Below are the band gap and transverse speed of sound of 9 crystals that contain silicon, all calculated with PBE using the unnamed plane-wave code.

```
crystal,band gap (eV),transverse speed of sound (km/s)
SiO2 (P3_121),5.681,4.100
Si2N2O (Cmc2_1),4.906,5.863
MgZnSi4O10 (Amm2),3.659,4.607
Si4GePbN8 (Pm),1.429,3.823
Zn2SiGeAs4 (I-4),0.402,2.869
SiGe7 (P3m1),0.000,3.092
NbSiC2 (P3m1),0.000,3.914
CrCo2Si (Heusler),0.000,3.612
SiGe2Sn (Cm),0.000,2.891
```

The transverse speed of sound and the band gap tend to move together in this set: crystals with a higher transverse speed of sound usually have a larger band gap. The tendency does not hold for NbSiC2 and Zn2SiGeAs4. With 3.914 km/s against 2.869 km/s, NbSiC2 has the higher transverse speed of sound, but its band gap, 0.000 eV, is smaller than that of Zn2SiGeAs4, 0.402 eV. Averaged over the 3 crystals that contain oxygen, the band gap is 4.749 eV. For the rest it is 0.305 eV. Measured band gaps are usually larger than those calculated with PBE. Calculations of this kind do not show whether all of these crystals can be made, and some of them exist only on paper.